### Density of states near the Fermi level and volume per atom: results for crystals that contain niobium

For 10 crystals that contain niobium, density of states near the Fermi level and volume per atom were calculated with r2SCAN using the unnamed code. The results are listed below. Mean atomic mass is taken from the formula and is not an output of the calculations. These calculations do not show whether all of these crystals can be made. Some exist only on paper.

```
crystal	mean atomic mass (u)	DOS within 0.2 eV of the Fermi level (states/eV per atom)	volume per atom (Å³)
TiNbMo2N4 (P3m1)	48.6	0.4	10.1
ZrNbN2 (P4/nmm)	53.0	0.4	11.4
Nb2CS (P6_3/mmc)	57.5	0.4	13.8
TaNb3C2N2 (I4/mmm)	64.0	0.4	11.0
ZrNbRuC (P-6m2)	74.3	0.6	14.6
NbGa2 (P6_222)	77.5	0.6	16.7
HfTa2Nb2C5 (R3m)	78.6	0.3	11.4
TiNbAlW (P4mm)	87.9	0.5	16.5
ErNbInC (P6_3mc)	96.7	0.4	18.2
NbPt (NiAs type)	144.0	0.9	19.0
```

Crystals with a larger volume per atom mostly have a higher mean atomic mass as well. An exception: ZrNbRuC has a volume per atom of 14.6 Å³ against 11.4 Å³ for HfTa2Nb2C5, so the larger value, but a mean atomic mass of 74.3 u against 78.6 u, which is lower. Of all entries, NbPt shows the largest volume per atom and TiNbMo2N4 the smallest: 19.0 Å³ against 10.1 Å³.